Crystals of space group P-3m1 compared by mean nearest-neighbour distance, Fermi velocity and formation energy

Using PBEsol in VASP, we computed the mean nearest-neighbour distance, Fermi velocity and formation energy of 8 crystals of space group P-3m1. The table summarizes what came out.

| crystal | mean nearest-neighbour distance (Å) | mean Fermi velocity (×10⁵ m/s) | formation energy (eV/atom) |
|---|---|---|---|
| NaAuO2 | 2.2965 | 2.08 | -0.4302 |
| MnCo2 | 2.4009 | 2.83 | 0.0461 |
| Ni2Pt | 2.4855 | 2.86 | 0.0122 |
| Co2Cu | 2.4347 | 3.69 | 0.0745 |
| RuMoN2 | 2.1432 | 3.87 | -0.0717 |
| CoNiSn2 | 2.5559 | 5.59 | -0.1966 |
| CuAgGe2 | 2.5075 | 9.23 | 0.1073 |
| Cu2Ag | 2.5540 | 11.12 | 0.1125 |

Sorting by mean nearest-neighbour distance and by Fermi velocity gives broadly similar orders, since crystals with a larger mean nearest-neighbour distance tend to have a higher Fermi velocity. A counterexample: MnCo2 (mean nearest-neighbour distance 2.4009 Å, Fermi velocity 2.83 ×10⁵ m/s) and RuMoN2 (mean nearest-neighbour distance 2.1432 Å, Fermi velocity 3.87 ×10⁵ m/s). The mean nearest-neighbour distance of MnCo2 is larger, yet its Fermi velocity is lower. Of the crystals listed, CoNiSn2 has the largest mean nearest-neighbour distance (2.5559 Å) and RuMoN2 has the smallest mean nearest-neighbour distance (2.1432 Å). CoNiSn2 and Cu2Ag are close in mean nearest-neighbour distance, at 2.5559 Å and 2.5540 Å, while their Fermi velocity differs noticeably: 5.59 ×10⁵ m/s for CoNiSn2, 11.12 ×10⁵ m/s for Cu2Ag.